For 7 point defects in crystals that contain sulfur, the distance to the site's neighbours and change in volume per atom were calculated with PET-OMat-S+D3(BJ) in UPET. The results follow.

| crystal | crystal structure | defect | mean distance to neighbours (Å) | change in volume (%) |
|---|---|---|---|---|
| MgS | P6_3mc | Li-doped, cell of 48 atoms | 2.40 | 0.180 |
| SnSeS | Pm | 12.5% I | 3.04 | 2.496 |
| Zn2Cd2HgS5 | R3m | 20% Bi | 2.74 | 8.909 |
| HfS3 | P2_1/m | 16.7% I, +1.5% biaxial strain in the (001) plane | 2.57 | 2.497 |
| PtSnSe2S2 | P2/m | Al-doped, cell of 24 atoms | 2.53 | 0.241 |
| Mo2SeS3 | P3m1 | 8.33% Sb | 2.74 | 1.478 |
| WSeS | P-6m2 | 8.33% V | 2.42 | -0.545 |

The distance to the site's neighbours ranges from 2.40 Å for Li-doped MgS to 3.04 Å for SnSeS with 12.5% I. A larger change in volume per atom generally goes with a larger distance to the site's neighbours. An exception is Zn2Cd2HgS5 with 20% Bi. With a larger change in volume per atom than SnSeS with 12.5% I (8.909 % and 2.496 %), it has the smaller distance to the site's neighbours (2.74 Å and 3.04 Å).